## Crystals of space group P31m, with calculated elastic constant C11 and elastic constant C33

This table holds calculated elastic constant C11 and elastic constant C33 for 12 crystals of space group P31m. The method was PBEsol, and the unnamed program.

```
crystal      C11 (GPa)  C33 (GPa)
Rb3As5O9         29.23       26.3
Mg3Zn2CdSe6      78.85       87.4
Cd5HgSeS5        82.89       93.0
ZnCd5SeS5        87.13      101.2
GaIn5As6         96.48      113.7
Be5CdTe6        103.79      122.7
AlGa2In3P6      127.38      157.0
ScIn5N6         212.21      205.9
GaIn5N6         229.32      242.2
In5BN6          250.47      280.5
Ga6PN5          290.70      334.0
NbV5C3          451.12      438.0
```

Every crystal occupies the same position whether the table is ordered by elastic constant C11 or by elastic constant C33. The elastic constant C33 ranges from 26.3 GPa for Rb3As5O9 to 438.0 GPa for NbV5C3. Of the crystals listed, 4 contain cadmium. Their mean elastic constant C33 is 101.1 GPa, while that of the others is 224.7 GPa.